For 10 crystals of two elements, volume per atom and density were calculated with PBE using VASP. The results are tabulated below.

```
crystal	structure	volume per atom (Å³)	density (g/cm³)
ScTa	Pmmn	20.58	9.1
MoSb2	Pnnm	23.94	7.8
CoSe	NiAs type	14.84	7.7
PdSi	I-4m2	15.80	7.1
Ge5Pb3	Cm	30.76	6.6
Sr3Au2	R-3	33.95	6.4
CdSb	wurtzite	33.12	5.9
Y2Si	R-3m	29.76	3.8
Ti3Al5	P4/mmm	16.03	3.6
Si3Sn	Cmcm	23.77	3.5
```

The largest volume per atom is found for Sr3Au2 and the smallest volume per atom for CoSe, at 33.95 Å³ and 14.84 Å³. The volume per atom varies without clear regard to the density. Density equals the mean atomic mass divided by the volume per atom. With mass in u and volume in Å³, multiplying by 1.6605 gives g/cm³. Similar density does not mean similar volume per atom: MoSb2 and CoSe have 7.8 g/cm³ and 7.7 g/cm³, but 23.94 Å³ and 14.84 Å³. The densities here are probably slightly too low, as PBE usually gives slightly larger volumes than measured.